For each of 10 crystals that contain nickel, the Debye temperature, bulk modulus and mean nearest-neighbour distance were calculated using MACE-MPA-0 as implemented in MACE, and the results are collected in the following table.

\begin{tabular}{lrrrr}
\hline
crystal & structure & elastic Debye temperature (K) & bulk modulus (GPa) & mean nearest-neighbour distance (Å) \\
\hline
Fe2Ni9Pt & P4/mmm & 458.7 & 212 & 2.51 \\
MnFeNi6 & Fm-3m & 517.7 & 211 & 2.52 \\
MnCo2Ni4Pt & I4/mmm & 454.9 & 200 & 2.56 \\
Mn2Ni3Rh3 & P-4m2 & 454.8 & 194 & 2.60 \\
MnFeNi5Pd & Immm & 471.6 & 193 & 2.57 \\
Co3Ni3N2 & P312 & 444.9 & 190 & 1.86 \\
AlNi & P4/mmm & 500.5 & 171 & 2.50 \\
Al5Ni2Pt2Ir & Cm & 357.4 & 152 & 2.51 \\
AlInNi2 & P4/mmm & 344.1 & 145 & 2.62 \\
NiAs2 & fluorite & 229.8 & 120 & 2.56 \\
\hline
\end{tabular}

On the whole, the Debye temperature tends to be higher where the bulk modulus is higher. A comparison of MnCo2Ni4Pt and AlNi runs against this tendency. MnCo2Ni4Pt has the higher bulk modulus of the two (200 GPa against 171 GPa), while its Debye temperature (454.9 K) is lower than that of AlNi (500.5 K). The bulk modulus ranges from 120 GPa for NiAs2 to 212 GPa for Fe2Ni9Pt. A mean bulk modulus of 205 GPa is found for the 3 crystals that contain iron, and a mean of 167 GPa for all others.